**Mean nearest-neighbour distance and formation energy of crystals that contain vanadium: calculated values**

This table holds calculated mean nearest-neighbour distance and formation energy for 14 crystals that contain vanadium. The calculations used LDA and were run in VASP 6.6.1.

```
crystal    structure  mean nearest-neighbour distance (Å)  formation energy (eV/atom)
VBiP2Br2       P-6m2                                 2.65                       -0.42
VMo3N2          C2/m                                 2.02                       -0.74
HfNbV2S8        P2/m                                 2.33                       -1.11
V3Au           Pm-3n                                 2.46                       -0.09
ZrV4N5        I4/mmm                                 1.98                       -1.48
TaVSe5          Pmma                                 2.40                       -0.34
V2ZnCdO7          C2                                 1.78                       -2.27
KSc3VP4        P-43m                                 2.46                       -0.71
VNiSi2Ge2       F222                                 2.59                       -0.05
Ta2VN3           R32                                 2.14                       -1.56
TaV4C5        I4/mmm                                 2.03                       -0.50
TaV2N3         P-6m2                                 2.08                       -1.54
VInPb2O6      P4/mmm                                 2.08                       -1.84
Hf3VO8          Amm2                                 1.99                       -3.57
```

The mean nearest-neighbour distance is largest for VBiP2Br2 (2.65 Å) and smallest for V2ZnCdO7 (1.78 Å). Crystals with a higher formation energy mostly have a larger mean nearest-neighbour distance as well. The tendency does not hold for VMo3N2 and Ta2VN3. With -0.74 eV/atom against -1.56 eV/atom, VMo3N2 has the higher formation energy, but its mean nearest-neighbour distance, 2.02 Å, is smaller than that of Ta2VN3, 2.14 Å.